# Crystals of space group Cm: formation energy, band gap and mean nearest-neighbour distance

For 14 crystals of space group Cm, the table gives the formation energy, band gap and mean nearest-neighbour distance obtained from r2SCAN calculations in the unnamed code. Mean atomic masses in the table follow directly from the formulas and are not results of the calculations.

| crystal | mean atomic mass (u) | formation energy (eV/atom) | band gap (eV) | mean nearest-neighbour distance (Å) |
|---|---|---|---|---|
| Cd3Te2Se | 112 | −0.62 | 0.845 | 2.734 |
| GaSb4As5 | 93 | −0.05 | 0.884 | 2.526 |
| In4Ni5Cu2Ag2Pd3 | 88 | −0.12 | 0.000 | 2.633 |
| TaCu5RhMo | 87 | 0.14 | 0.000 | 2.550 |
| Si5GeSnPb | 67 | 0.20 | 0.000 | 2.459 |
| CdCu2SnSeS3 | 67 | −0.52 | 0.230 | 2.368 |
| AlIn3P2N2 | 58 | −0.20 | 0.000 | 2.158 |
| TiRuW2O8 | 54 | −2.12 | 0.000 | 1.933 |
| CaMg3Se4 | 54 | −1.58 | 3.193 | 2.599 |
| AlIn2BP4 | 49 | −0.22 | 0.463 | 2.232 |
| LuAlGa2O6 | 44 | −2.72 | 3.136 | 1.860 |
| Sc3AlGa2N6 | 32 | −1.38 | 2.618 | 1.971 |
| B4AsP3 | 26 | −0.36 | 1.217 | 1.971 |
| Al2SiGeO7 | 24 | −2.77 | 4.550 | 1.696 |

Of the entries, 3 contain oxygen, and their mean band gap is 2.562 eV, compared with 0.859 eV for the remaining crystals. Taken over the whole table, a smaller band gap is mostly found together with a higher formation energy. An exception is GaSb4As5 against TiRuW2O8: GaSb4As5 has the higher formation energy of the two (−0.05 eV/atom against −2.12 eV/atom), yet its band gap of 0.884 eV is larger than that of TiRuW2O8 (0.000 eV).